The table below lists the minimum direct gap, ionisation energy and electron affinity of 14 films with (110) faces, all calculated with PBEsol+D3(BJ) in GPAW 26.7.0. These calculations start from structures that had already been relaxed, using PBE rather than the method applied here.

| crystal | crystal structure | film | minimum direct gap (eV) | ionisation energy (eV) | electron affinity (eV) |
|---|---|---|---|---|---|
| BaSrCl4(110) | – | 10 Å, Sr at the surface | 4.5 | 6.40 | 1.9 |
| Cd5Te3Se2(110) | – | 12 Å, Se at the surface | 1.0 | 5.48 | 4.5 |
| LiCdAs(110) | half-Heusler | 4.5 Å | 1.0 | 4.35 | 3.4 |
| ZnBeSe2(110) | I-42d | 5.8 Å | 2.4 | 5.99 | 3.7 |
| BaPbCl4(110) | – | 10 Å, Pb at the surface | 3.7 | 6.84 | 3.4 |
| HgTe(110) | – | 7 Å, Te at the surface | 0.7 | 5.01 | 4.3 |
| MgO(110) | rock salt | 9.0 Å | 2.1 | 4.73 | 2.7 |
| InCuSe2(110) | I-42d | 4.2 Å | 1.2 | 5.33 | 4.2 |
| ZnSe(110) | zinc blende | 18.3 Å | 1.4 | 5.71 | 4.3 |
| BaCaCl4(110) | – | 10 Å, Ca at the surface | 4.3 | 6.56 | 2.2 |
| BaCl2(110) | – | 10 Å, Ba at the surface | 4.8 | 6.25 | 1.5 |
| SiS2(110) | I-42d | 8.0 Å | 2.3 | 6.76 | 4.4 |
| CdTe(110) | – | 12 Å, Te at the surface | 1.2 | 5.31 | 4.1 |
| Hg3TeS2(110) | – | 7 Å, S at the surface | 0.4 | 5.62 | 5.3 |

No crystal here exceeds BaCl2(110) in minimum direct gap, which reaches 4.8 eV, and none falls below Hg3TeS2(110), at 0.4 eV. There is a general tendency in the table for a larger minimum direct gap to go along with a smaller electron affinity. One exception is SiS2(110). Its minimum direct gap of 2.3 eV is larger than the 1.0 eV of LiCdAs(110), but its electron affinity, at 4.4 eV, is larger than that of LiCdAs(110), at 3.4 eV. Of the crystals in the table, 4 contain barium. Their mean minimum direct gap is 4.3 eV, against 1.4 eV for the others.